Calculated mean nearest-neighbour distance and band gap of films that contain indium

For 12 films that contain indium, the table gives the mean nearest-neighbour distance and band gap as calculated with PBEsol in VASP.

<table>
<tr><th>crystal</th><th>crystal structure</th><th>film</th><th>mean nearest-neighbour distance (Å)</th><th>band gap (eV)</th></tr>
<tr><td>ScInN2(11-20)</td><td>P3m1</td><td>7.1 Å</td><td>2.055</td><td>1.35</td></tr>
<tr><td>GaIn3O6(0001)</td><td>–</td><td>10 Å, Ga at the surface</td><td>2.012</td><td>1.73</td></tr>
<tr><td>InNiAuSn(11-20)</td><td>P3m1</td><td>6.2 Å</td><td>2.575</td><td>0.00</td></tr>
<tr><td>Ta2In3(110)</td><td>–</td><td>13 Å, Ta at the surface</td><td>2.904</td><td>0.00</td></tr>
<tr><td>GaInBP3(11-20)</td><td>P3m1</td><td>3.7 Å</td><td>2.116</td><td>1.61</td></tr>
<tr><td>InPdSn(010)</td><td>–</td><td>7 Å, Sn at the surface</td><td>2.819</td><td>0.00</td></tr>
<tr><td>InAuTe2(11-20)</td><td>P3m1</td><td>6.8 Å</td><td>2.738</td><td>0.61</td></tr>
<tr><td>GaIn2Te3(100)</td><td>C2/m</td><td>6.4 Å</td><td>2.903</td><td>0.00</td></tr>
<tr><td>InAg(11-20)</td><td>WC type</td><td>6.4 Å</td><td>2.776</td><td>0.00</td></tr>
<tr><td>GaInPd(010)</td><td>–</td><td>7 Å, Ga at the surface</td><td>2.668</td><td>0.00</td></tr>
<tr><td>AlIn4Sb3As2(010)</td><td>Cm</td><td>8.9 Å</td><td>2.624</td><td>0.87</td></tr>
<tr><td>InAgSe2(110)</td><td>I-42d</td><td>8.6 Å</td><td>2.554</td><td>1.06</td></tr>
</table>

The mean nearest-neighbour distance ranges from 2.012 Å for GaIn3O6(0001) to 2.904 Å for Ta2In3(110). The data show a broad trend in which the band gap is smaller where the mean nearest-neighbour distance is larger. InAuTe2(11-20) departs from this trend: its mean nearest-neighbour distance is larger than that of InNiAuSn(11-20) (2.738 Å against 2.575 Å), yet its band gap is larger (0.61 eV against 0.00 eV). InNiAuSn(11-20) and InAgSe2(110) have nearly the same mean nearest-neighbour distance (2.575 Å and 2.554 Å), but their band gap differs clearly (0.00 eV against 1.06 eV).